# Calculated minimum direct gaps for crystals that contain hafnium

For 7 crystals that contain hafnium we calculated the minimum direct gaps with PBE0@PBE in GPAW, and the table collects the results. We took the structures as relaxed with PBE and did not relax them again. The column with the mean atomic mass needs no calculation at all. You can read it off the formula.

| crystal | structure | minimum direct gap (eV) | mean atomic mass (u) |
|---|---|---|---|
| HfSi2O6 | C222 | 7.638 | 36.74 |
| HfSi2SnO8 | P2 | 5.853 | 40.11 |
| HfGeO4 | Cmmm | 3.974 | 52.52 |
| MgHf2O5 | Cmcm | 7.216 | 57.66 |
| ZrHfS4 | I4_1/a | 3.007 | 66.33 |
| Ba2HfS4 | I4/mmm | 2.655 | 83.06 |
| ZrHfSe4 | I4_1/a | 2.407 | 97.60 |

Roughly speaking, the crystals with the higher mean atomic mass are the ones with the smaller minimum direct gap, though there are exceptions. One pair that breaks the pattern is MgHf2O5 and HfSi2SnO8. The mean atomic mass of MgHf2O5 is 57.66 u and that of HfSi2SnO8 is 40.11 u, yet the minimum direct gap of MgHf2O5, 7.216 eV, is larger than the 5.853 eV of HfSi2SnO8. The minimum direct gap spans from 2.407 eV for ZrHfSe4 up to 7.638 eV for HfSi2O6. For the 4 crystals that contain oxygen, the minimum direct gap averages 6.170 eV, compared with 2.690 eV for the remaining ones.